The table lists the mean nearest-neighbour distance and density of 17 crystals of the CsCl type, calculated with revTPSS in VASP 6.6.1. The mean atomic mass follows from the chemical formula alone and did not need any calculation.

```
crystal,mean atomic mass (u),mean nearest-neighbour distance (Å),density (g/cm³)
AlNi,43,2.4770,6.08
GaNi,64,2.4812,9.07
ZnCu,64,2.5013,8.89
TiBe,28,2.5223,3.82
AlRh,65,2.5773,8.18
AlIr,110,2.5891,13.62
FePd,81,2.6055,9.89
TiRu,74,2.6488,8.64
MgRh,64,2.6757,7.16
ZnAg,87,2.6785,9.72
NbMo,94,2.7760,9.52
HfOs,184,2.7890,18.33
ZrOs,141,2.8173,13.57
LaZn,102,3.1873,6.80
InSn,117,3.2305,7.47
LaCd,126,3.3559,7.17
TlBi,207,3.3769,11.58
```

TlBi has the largest mean nearest-neighbour distance in the table, 3.3769 Å, and AlNi the smallest, 2.4770 Å. A larger mean nearest-neighbour distance mostly goes with a higher mean atomic mass in this table. MgRh goes against this tendency. Its mean nearest-neighbour distance is larger than that of AlIr (2.6757 Å against 2.5891 Å), yet its mean atomic mass, 64 u, is lower than the 110 u of AlIr. The mean nearest-neighbour distance of NbMo (2.7760 Å) is close to that of HfOs (2.7890 Å). Their mean atomic mass, however, differs clearly: 94 u for NbMo, 184 u for HfOs.